**Results for crystals that contain hafnium: volume per atom, density of states near the Fermi level and band gap**

Below are volume per atom, density of states near the Fermi level and band gap for 12 crystals that contain hafnium, as obtained from calculations with revTPSS in VASP 6.6.1. Mean atomic mass is given for reference and is fixed by the formula of each crystal.

| crystal | volume per atom (Å³) | DOS within 0.2 eV of the Fermi level (states/eV per atom) | mean atomic mass (u) | band gap (eV) |
|---|---|---|---|---|
| Hf2Rh (I4/mcm) | 18.9 | 1.35 | 153.3 | 0.00 |
| HfNbSi (Ima2) | 17.0 | 0.58 | 99.8 | 0.00 |
| HfRu (CsCl type) | 16.5 | 0.21 | 139.8 | 0.00 |
| HfMoSi (Ima2) | 16.1 | 0.54 | 100.8 | 0.00 |
| HfWSi (Ima2) | 16.0 | 0.50 | 130.1 | 0.00 |
| HfN (zinc blende) | 14.6 | 0.32 | 96.2 | 0.00 |
| HfTaC2 (P-3m1) | 12.3 | 0.29 | 95.9 | 0.00 |
| HfTa2NbV2C4 (Pm) | 12.1 | 0.27 | 78.3 | 0.00 |
| Hf2Ta3C5 (C2/m) | 11.5 | 0.26 | 96.0 | 0.00 |
| HfTa2C3 (P-3m1) | 11.4 | 0.26 | 96.1 | 0.00 |
| HfTiC2 (P4/mmm) | 11.3 | 0.15 | 62.6 | 0.00 |
| HfTi2C3 (P-3m1) | 10.9 | 0.15 | 51.7 | 0.00 |

Volume per atom and mean atomic mass tend to move together here. Crystals with a larger volume per atom mostly show a higher mean atomic mass. HfNbSi and HfWSi do not follow this tendency. HfNbSi has the larger volume per atom (17.0 Å³ against 16.0 Å³), but its mean atomic mass is lower (99.8 u against 130.1 u).

Mean volume per atom: 11.6 Å³ for the 6 crystals that contain carbon, 16.5 Å³ for the remaining ones. Of all entries, Hf2Rh shows the largest volume per atom (18.9 Å³) and HfTi2C3 the smallest (10.9 Å³).